### Calculated minimum direct gap, mean nearest-neighbour distance and density of crystals of space group P6_3/mmc that contain oxygen

Using VASP 6.6.1 at the revTPSS level, the minimum direct gap, mean nearest-neighbour distance and density were worked out for 6 crystals of space group P6_3/mmc that contain oxygen, as the table shows. Unlike the other columns, the mean atomic mass required no calculation beyond the formula.

```
crystal  minimum direct gap (eV)  mean atomic mass (u)  mean nearest-neighbour distance (Å)  density (g/cm³)
ScAuO2                      2.05                 68.48                                 2.07             8.16
ScAgO2                      2.69                 46.21                                 2.09             5.50
SrTiO3                      1.88                 36.70                                 2.10             4.87
CuScO2                      2.39                 35.12                                 1.92             4.51
SnO2                        1.77                 50.24                                 1.92             2.86
SiO2                        5.77                 20.03                                 1.61             1.93
```

Broadly, the crystals with the larger mean nearest-neighbour distances were also those with the higher densities. A counterexample came from SrTiO3 and ScAuO2: with 2.10 Å the mean nearest-neighbour distance of SrTiO3 was larger than the 2.07 Å of ScAuO2, but its density of 4.87 g/cm³ was lower than 8.16 g/cm³. The mean nearest-neighbour distance ranged from 1.61 Å for SiO2 to 2.10 Å for SrTiO3.